A table of band gaps for crystals that contain silicon

I calculated the band gaps of 11 crystals that contain silicon with HSEsol, using VASP, and the values are collected below. The calculations start from structures previously relaxed with r2SCAN. I list the mean atomic mass for reference. It comes from the formula, not from the calculations.

```
crystal    structure  mean atomic mass (u)  band gap (eV)
Mg4SiGeO8       P3m1                 23.28            5.8
HfSiO4        I4_1md                 45.10            5.0
Mg2SiGeN4         Pc                 25.67            4.9
Hf2SiGeO8       C2/m                 48.81            3.2
CsLaSi2O6     P4/mmm                 42.40            3.0
FeSi           P2_13                 41.97            1.4
SiGe5           P3m1                 65.21            0.9
SiS2          rutile                 30.74            0.8
ZrTiSi4          P-1                 41.91            0.0
SiGe5Sn2        P3m1                 78.58            0.0
Si7C            C2/m                 26.08            0.0
```

The mean atomic mass and the band gap do not appear to be related in any clear way here.